This file holds net spin moments per atom for 17 crystals of space group C2/m. The values come from PBE calculations run in GPAW. Mean atomic mass comes from the chemical formula, not from the calculations.

| crystal | net moment per atom (μB) | mean atomic mass (u) |
|---|---|---|
| VO2 | 0.33 | 27.6 |
| V2CuO6 | 0.11 | 29.0 |
| V2NiSnO8 | 0.17 | 33.9 |
| TiNb2VO8 | 0.22 | 34.4 |
| TaV3O8 | 0.33 | 38.5 |
| Nb2NiSnO8 | 0.17 | 40.9 |
| NaZr2CoCl11 | 0.20 | 43.6 |
| Ta2NiSnO8 | 0.17 | 55.6 |
| Zr2HfVS8 | 0.08 | 55.7 |
| Fe5CoNi4 | 1.70 | 57.3 |
| Fe3CoNi2 | 1.76 | 57.3 |
| Fe2Co2Ni | 1.83 | 57.6 |
| Ni5Ag2 | 0.40 | 72.7 |
| RbLaMn4As4 | 0.00 | 74.4 |
| Co2RhRu | 0.75 | 80.5 |
| Co3Bi2S2 | 0.14 | 94.1 |
| CoIr | 0.85 | 125.6 |

In this table, the net spin moment per atom says little about the mean atomic mass. The 3 crystals that contain iron have a mean net spin moment per atom of 1.76 μB. The others have a mean of 0.28 μB.